Listed: 10 crystals that contain niobium, with their density and formation energy from PBE calculations in VASP. No calculation is needed for the mean atomic mass, which follows from the formula.

\begin{tabular}{lrrrr}
\hline
crystal & structure & density (g/cm³) & formation energy (eV/atom) & mean atomic mass (u) \\
\hline
TiTa2NbO8 & Pmmm & 7.410 & -2.706 & 52.56 \\
TaNbP2 & Pmma & 8.612 & -0.579 & 83.95 \\
NbMoN & P3m1 & 8.565 & -0.474 & 67.62 \\
NbV2C3 & P-3m1 & 6.534 & -0.496 & 38.47 \\
Nb2CuIr & Pmm2 & 11.599 & -0.217 & 110.39 \\
HfTiNbN3 & I4mm & 9.238 & -1.507 & 60.21 \\
K2NaNb3O9 & P3m1 & 4.404 & -2.551 & 34.93 \\
BaCaYNbO6 & F-43m & 5.056 & -3.021 & 45.52 \\
HfNb2SnO8 & P-4m2 & 7.227 & -2.460 & 50.92 \\
TaNbS5 & Imma & 4.134 & -0.632 & 62.02 \\
\hline
\end{tabular}

The density is highest for Nb2CuIr (11.599 g/cm³) and lowest for TaNbS5 (4.134 g/cm³). Crystals with a higher density mostly have a higher mean atomic mass as well. An exception: the density of NbV2C3 is higher than that of TaNbS5 (6.534 g/cm³ against 4.134 g/cm³), but its mean atomic mass is lower (38.47 u against 62.02 u). Although the atoms of TaNbS5 are heavier than those of NbV2C3, TaNbS5 is less dense. Its volume per atom is 24.9 Å³, compared with 9.8 Å³ for NbV2C3, and this difference more than compensates for the greater mass. The 4 crystals that contain oxygen have a mean density of 6.024 g/cm³, the others one of 8.114 g/cm³. PBE: volumes usually slightly too large, densities slightly too low.